A survey of films with (001) faces: computed minimum direct gap and ionisation energy

For 11 films with (001) faces, the minimum direct gap and ionisation energy listed in the table are results of calculations carried out with GPAW at the PBE0@PBE level. Before these calculations, all structures were relaxed using r2SCAN.

| crystal | crystal structure | film | minimum direct gap (eV) | ionisation energy (eV) |
|---|---|---|---|---|
| KHgS(001) | C2/m | 21.3 Å | 2.54 | 3.848 |
| SnO2(001) | P4_2/mnm | 8.0 Å | 2.90 | 8.171 |
| Ge(001) | diamond | 5.7 Å, H-capped | 3.51 | 5.829 |
| C(001) | Ia-3 | 6.7 Å, H-capped | 4.12 | 4.592 |
| LiH(001) | rock salt | 16.1 Å | 4.29 | 5.088 |
| AgReO4(001) | I4_1/a | 11.6 Å | 4.69 | 8.893 |
| HfSnO4(001) | P2_1/c | 8.0 Å | 4.86 | 8.240 |
| NaIO4(001) | I4_1/a | 14.7 Å | 5.01 | 9.958 |
| ZnSi2SnO6(001) | C2/c | 5.1 Å | 6.01 | 7.941 |
| HfO2(001) | Pbca | 15.2 Å | 6.29 | 8.808 |
| BaCl2(001) | Pnma | 9.4 Å | 7.26 | 8.247 |

The data suggest that the ionisation energy is generally higher in crystals whose minimum direct gap is larger. One pair that goes against it is LiH(001) and SnO2(001). Although LiH(001) has the larger minimum direct gap, 4.29 eV compared with 2.90 eV, its ionisation energy of 5.088 eV is lower than the 8.171 eV of SnO2(001). Another case runs against the tendency. Although the minimum direct gap of ZnSi2SnO6(001) (6.01 eV) is larger than that of AgReO4(001) (4.69 eV), its ionisation energy, at 7.941 eV, is lower than the 8.893 eV found for AgReO4(001). The minimum direct gap spans the range from 2.54 eV for KHgS(001) to 7.26 eV for BaCl2(001).